Selected crystals that contain indium and their calculated elastic constant C12, Young's modulus and maximum zone-centre phonon frequency without LO shift

This table gives calculated values of the elastic constant C12, Young's modulus and maximum zone-centre phonon frequency without LO shift for 18 crystals that contain indium. The calculations used PET-MAD-S 1.6 and were carried out in UPET 0.3.1.

<table>
<tr><th>crystal</th><th>structure</th><th>C12 (GPa)</th><th>Young's modulus (GPa)</th><th>max. phonon at Γ, no LO shift (cm⁻¹)</th></tr>
<tr><td>LaAlInN3</td><td>P3m1</td><td>141.5</td><td>134.8</td><td>602</td></tr>
<tr><td>InIrAs</td><td>half-Heusler</td><td>113.7</td><td>44.4</td><td>165</td></tr>
<tr><td>YSc2InN4</td><td>I4/mmm</td><td>92.8</td><td>300.0</td><td>530</td></tr>
<tr><td>Ba2TaInO6</td><td>P4/mmm</td><td>91.0</td><td>217.3</td><td>754</td></tr>
<tr><td>ScInBiN3</td><td>I4mm</td><td>77.0</td><td>176.0</td><td>546</td></tr>
<tr><td>Sc5InN6</td><td>P4/mmm</td><td>73.8</td><td>356.3</td><td>630</td></tr>
<tr><td>InAg2Sn</td><td>P-6m2</td><td>55.0</td><td>25.6</td><td>138</td></tr>
<tr><td>AlIn2AsP2</td><td>P-3m1</td><td>54.7</td><td>110.8</td><td>273</td></tr>
<tr><td>InCuTe2</td><td>R-3m</td><td>50.9</td><td>51.1</td><td>145</td></tr>
<tr><td>InP</td><td>wurtzite</td><td>49.8</td><td>77.5</td><td>322</td></tr>
<tr><td>GaIn5P6</td><td>P3m1</td><td>49.5</td><td>84.4</td><td>361</td></tr>
<tr><td>GaIn5SbP5</td><td>P3m1</td><td>44.9</td><td>74.3</td><td>349</td></tr>
<tr><td>InAs</td><td>wurtzite</td><td>41.7</td><td>69.5</td><td>210</td></tr>
<tr><td>AgInTe2</td><td>I-42d</td><td>37.7</td><td>29.7</td><td>159</td></tr>
<tr><td>YSc2InP4</td><td>I4/mmm</td><td>35.5</td><td>122.9</td><td>333</td></tr>
<tr><td>Ga3InSb2As2</td><td>P3m1</td><td>33.8</td><td>73.6</td><td>252</td></tr>
<tr><td>Ga5In3Sb8</td><td>P3m1</td><td>29.3</td><td>65.1</td><td>218</td></tr>
<tr><td>ScInTe2</td><td>R-3m</td><td>15.8</td><td>60.1</td><td>226</td></tr>
</table>

The maximum zone-centre phonon frequency without LO shift ranges from 138 cm⁻¹ for InAg2Sn to 754 cm⁻¹ for Ba2TaInO6. The Young's modulus and the maximum zone-centre phonon frequency without LO shift vary largely in the same direction: a higher Young's modulus usually coincides with a higher maximum zone-centre phonon frequency without LO shift. A counterexample is provided by AlIn2AsP2 and GaIn5SbP5. With a Young's modulus of 110.8 GPa, AlIn2AsP2 exceeds the 74.3 GPa of GaIn5SbP5 in this respect, yet its maximum zone-centre phonon frequency without LO shift is lower: 273 cm⁻¹, as opposed to 349 cm⁻¹ for GaIn5SbP5. A comparison of averages gives a mean maximum zone-centre phonon frequency without LO shift of 577 cm⁻¹ for the 4 crystals that contain nitrogen, against 279 cm⁻¹ for all other entries.